The table below gives the formation energy, mean nearest-neighbour distance and density of states near the Fermi level of 12 crystals that contain arsenic, calculated with TPSS in VASP. Unlike the other values, the mean atomic mass is fixed by the formula and was not calculated.

| crystal | structure | mean atomic mass (u) | formation energy (eV/atom) | mean nearest-neighbour distance (Å) | DOS within 0.2 eV of the Fermi level (states/eV per atom) |
|---|---|---|---|---|---|
| Ga3As2N5 | I-4m2 | 42.90 | 0.27 | 2.0133 | 0.322 |
| Al2InAsN2 | P3m1 | 45.29 | -0.33 | 2.0709 | 0.131 |
| InBAsP | Pmm2 | 57.88 | 0.17 | 2.1934 | 0.281 |
| Li5TiAs2N | P4/mmm | 27.38 | -0.75 | 2.2134 | 0.143 |
| Li5MoAs2N | P4/mmm | 32.72 | -0.49 | 2.2321 | 0.396 |
| Li5HfAs2N | P4/mmm | 41.89 | -0.80 | 2.2510 | 0.096 |
| GaInAsN | P3m1 | 68.37 | 0.22 | 2.2534 | 0.369 |
| BaTaAsO2 | P4/mmm | 85.04 | -1.85 | 2.3713 | 0.191 |
| ZrHf2AsC | R3m | 107.03 | -0.72 | 2.4658 | 0.534 |
| SiSnAs2 | I-42d | 74.16 | 0.06 | 2.5158 | 0.088 |
| InIrAs | half-Heusler | 127.32 | -0.01 | 2.6894 | 0.502 |
| Bi2AsSeCl | I-4m2 | 121.46 | -0.03 | 3.0042 | 0.094 |

The density of states near the Fermi level ranges from 0.088 states/eV per atom for SiSnAs2 to 0.534 states/eV per atom for ZrHf2AsC. There is no evident connection here between density of states near the Fermi level and mean atomic mass.